For 9 crystals of space group Cmm2 that contain sulfur, the lattice parameter b, band gap and lattice parameter a were calculated with GPAW 26.7.0 at the PBEsol level and are given in the table.

\begin{tabular}{lrrr}
\hline
crystal & b (Å) & band gap (eV) & a (Å) \\
\hline
TaCu3Se2S2 & 7.951 & 1.6 & 7.69 \\
NbCu3Te2S2 & 7.995 & 0.0 & 7.83 \\
ZnIn2Se2S2 & 8.087 & 1.0 & 7.87 \\
TiNbV2S8 & 8.220 & 0.0 & 8.18 \\
ZnCd3Se2S2 & 8.273 & 0.8 & 8.22 \\
Mg3HgSe2S2 & 8.276 & 1.5 & 8.26 \\
NbAg3Te2S2 & 8.526 & 0.0 & 8.29 \\
Na2Cd3Se2S2 & 8.837 & 1.0 & 8.58 \\
Ba2TeS5 & 10.038 & 0.9 & 9.91 \\
\hline
\end{tabular}

Without exception, the crystals appear in the same order whether they are sorted by lattice parameter b or by lattice parameter a.